Listed here are the maximum gap near the Fermi level and maximum atomic spin moment of 17 point defects in crystals that contain antimony, as obtained from HSE06 calculations run in VASP. The calculations used structures that had first been relaxed with PBEsol.

| crystal | crystal structure | defect | max. gap near the Fermi level (eV) | max. spin moment of an atom (μB) |
|---|---|---|---|---|
| InSb | zinc blende | Gd-doped, cell of 32 atoms | 0.7 | 6.94 |
| Sb2S3 | – | Sn-doped, sheet, cell of 30 atoms | 0.9 | 0.26 |
| Rb3Sb | P6_3/mmc | Sn-doped, cell of 24 atoms | 0.2 | 0.25 |
| Sr2SbCl | P3m1 | Sr vacancy (6-fold site), cell of 35 atoms | 1.3 | 0.23 |
| Li2NbSbO6 | R-3 | Li vacancy, cell of 39 atoms | 3.9 | 0.18 |
| AlGaInSb3 | Imm2 | Sb interstitial, cell of 31 atoms | 0.3 | 0.16 |
| Al4SbP3 | R3m | Ge-doped, cell of 32 atoms | 0.3 | 0.13 |
| Al3SbAsP | Cm | Sb vacancy, cell of 35 atoms | 0.4 | 0.12 |
| Al5GaSb4P2 | Cm | Sb vacancy (site 2 of 4), cell of 35 atoms | 0.4 | 0.08 |
| InAlSb2 | I-42d | Sn-doped, cell of 32 atoms | 1.0 | 0.07 |
| Mg3Sb2 | P-3m1 | Ag-doped, −1.5% biaxial strain in the (0001) plane, cell of 45 atoms | 0.4 | 0.04 |
| Al7Sb3As2P2 | R3m | Se-doped, cell of 42 atoms | 0.6 | 0.03 |
| Ba2SbI | P3m1 | I vacancy, cell of 35 atoms | 1.2 | 0.02 |
| GaAlSb2 | P3m1 | Sb-on-Ga antisite, cell of 36 atoms | 0.6 | 0.00 |
| Sb4Se5S | – | Se vacancy (site 1 of 3), sheet, cell of 19 atoms | 0.3 | 0.00 |
| Al2Ga3Sb5 | R3m | Sb-on-Ga antisite (site 1 of 3), cell of 30 atoms | 0.6 | 0.00 |
| In4Sb3As | P-43m | As-on-In antisite, cell of 32 atoms | 0.6 | 0.00 |

The maximum atomic spin moment does not follow the maximum gap near the Fermi level in any clear way here. If we separate the 4 crystals that contain indium from the rest, their mean maximum atomic spin moment is 1.79 μB, against 0.10 μB for the rest.